For 9 crystals of two elements, the net spin moment per atom and degree of spin polarisation near the Fermi level were computed at the revTPSS level with VASP 6.6.1. The table gives the results. The crystal structures had been relaxed with PBE before these calculations. Unlike the other columns, the mean atomic mass comes from the formula and not from the calculations.

| crystal | structure | net moment per atom (μB) | mean atomic mass (u) | degree of spin polarisation (%) |
|---|---|---|---|---|
| VO2 | rutile | 0.333 | 27.6 | 99.9 |
| CuRh | Pmma | 0.419 | 83.2 | 23.2 |
| ZrCo | CsCl type | 0.487 | 75.1 | 60.3 |
| Co5Ru3 | Pmm2 | 0.856 | 74.7 | 12.3 |
| Co4N | P-43m | 0.927 | 49.9 | 38.5 |
| TmN | rock salt | 0.979 | 91.5 | 96.6 |
| ErBi | rock salt | 1.349 | 188.1 | 95.7 |
| FeNi2 | Cmmm | 1.380 | 57.7 | 60.3 |
| FePt | WC type | 1.596 | 125.5 | 58.4 |

VO2 reaches the highest degree of spin polarisation near the Fermi level in the table (99.9 %), while Co5Ru3 has the lowest (12.3 %). Sorting the crystals by mean atomic mass gives no recognizable pattern in the degree of spin polarisation near the Fermi level. Crystals that contain cobalt (3 in the table) reach a mean degree of spin polarisation near the Fermi level of 37.0 %, compared with 72.3 % for the rest.